### Computed lattice parameter a and bulk modulus for crystals of space group Fm-3m that contain nitrogen

The table lists the lattice parameter a and bulk modulus of 12 crystals of space group Fm-3m that contain nitrogen, calculated with PET-OMat-S in UPET. The listed mean atomic mass derives from composition alone, not from the calculations.

| crystal | a (Å) | mean atomic mass (u) | bulk modulus (GPa) |
|---|---|---|---|
| AlFe6BiN2 | 7.777 | 60 | 89.38 |
| La6In2CN | 10.390 | 109 | 58.61 |
| Fe8CN | 7.523 | 47 | 160.25 |
| Mn8N | 7.260 | 50 | 141.32 |
| In2Co6CN | 7.682 | 61 | 192.91 |
| Cu6Br3N | 8.875 | 63 | 54.60 |
| AlFe6SbN2 | 7.574 | 51 | 97.93 |
| Ca6PbBiN2 | 9.842 | 68 | 52.59 |
| Sc6Cr2CN | 8.958 | 40 | 102.68 |
| Y2Sc6CN | 9.376 | 47 | 71.19 |
| Ti6AlTlN2 | 8.349 | 55 | 148.35 |
| Ca6BiSbN2 | 9.792 | 60 | 54.53 |

Crystals with a larger lattice parameter a tend to have a lower bulk modulus. The trend does not hold for In2Co6CN and Mn8N, among others: In2Co6CN has the larger lattice parameter a of the two (7.682 Å against 7.260 Å) but a higher bulk modulus (192.91 GPa against 141.32 GPa). Fe8CN and AlFe6SbN2 nearly match in lattice parameter a (7.523 Å, 7.574 Å) but not in bulk modulus (160.25 GPa, 97.93 GPa).